## Crystals that contain caesium: minimum direct gap and effective electron mass

This section treats 6 crystals that contain caesium. The table gives their minimum direct gap and effective electron mass, each computed with PBE in FLEUR MaX-R8.1. All structures enter these calculations after a prior relaxation with PBEsol.

| crystal | structure | minimum direct gap (eV) | electron mass (mₑ) |
|---|---|---|---|
| Cs2PdBr6 | Fm-3m | 0.69 | 0.528 |
| Cs2TaNbO6 | P4/mmm | 1.40 | 0.415 |
| CsRbI2 | P4/mmm | 3.62 | 0.319 |
| CsRbBr2 | P4/mmm | 4.29 | 0.332 |
| CsRbCl2 | P4/mmm | 5.10 | 0.389 |
| CsRbF2 | P4/mmm | 6.16 | 0.432 |

For the minimum direct gap, CsRbF2 marks the upper end of the table at 6.16 eV, and Cs2PdBr6 marks the lower end at 0.69 eV. The effective electron mass does not follow the minimum direct gap in any evident way here.